# Table of band gap on the k-point mesh and volume per atom for crystals of space group Fmm2

The following table holds calculated values of the band gap on the k-point mesh and volume per atom for 10 crystals of space group Fmm2. The calculations were done with PBE+U in VASP. Zero stands for any gap under 0.1 eV.

```
crystal	gap on the k-point mesh (eV)	volume per atom (Å³)
Sr2VMoO6	0.6	12.77
Ca4ScV2O9	0.0	12.80
Mg4Fe6O13	2.9	14.08
Ba4V3O10	0.5	14.09
Ca4Ni6MoO16	1.8	16.74
Sr4Ni6MoO16	1.8	17.44
Sr4Ni6TeO16	1.8	17.49
Ba4Ni6MoO16	1.6	18.46
Ba4Cr6MoO16	1.4	19.50
Ba4Cr6WO16	1.4	19.55
```

Of all crystals listed, Ba4Cr6WO16 has the largest volume per atom, at 19.55 Å³, and Sr2VMoO6 the smallest, at 12.77 Å³. When the crystals are compared by band gap on the k-point mesh and by volume per atom, no clear connection between the two is found. When one element is exchanged for heavier members of the same group, as in Ca4Ni6MoO16 16.74 Å³, Sr4Ni6MoO16 17.44 Å³, Ba4Ni6MoO16 18.46 Å³, the volume per atom rises at each step.